Calculated with r2SCAN+D3(BJ) in VASP, the distance to the site's neighbours and change in volume per atom of 11 point defects in crystals that contain tungsten are set out below.

| crystal | crystal structure | defect | mean distance to neighbours (Å) | change in volume (%) |
|---|---|---|---|---|
| Nb2W2SeS7 | P3m1 | 4.76% Sb | 2.923 | 1.532 |
| W5Te4Se2S4 | Cm | 20% Sb | 2.768 | 7.170 |
| WMoTeSe3 | P3m1 | 25% In | 2.701 | 2.561 |
| WMo3Se8 | P-6m2 | Sn-doped, cell of 36 atoms | 2.700 | 2.248 |
| WMoTe2Se2 | P3m1 | V-doped, cell of 24 atoms | 2.582 | -0.545 |
| HfWS4 | P-6m2 | 6.25% P | 2.535 | -0.771 |
| W2SeS3 | P3m1 | 25% Ta | 2.501 | 1.978 |
| W2Se3S | P3m1 | V-doped, cell of 24 atoms | 2.426 | -0.798 |
| NbW3SeS7 | P3m1 | P-doped, cell of 36 atoms | 2.416 | -0.132 |
| ReWMo2Se8 | Imm2 | 12.5% P | 2.409 | -4.024 |
| TaWSe2S2 | P3m1 | 12.5% P | 2.409 | 0.165 |

There is a general tendency for a larger change in volume per atom to be accompanied by a larger distance to the site's neighbours. TaWSe2S2 with 12.5% P is an exception: its change in volume per atom is larger than that of HfWS4 with 6.25% P (0.165 % against -0.771 %), yet its distance to the site's neighbours is smaller (2.409 Å against 2.535 Å).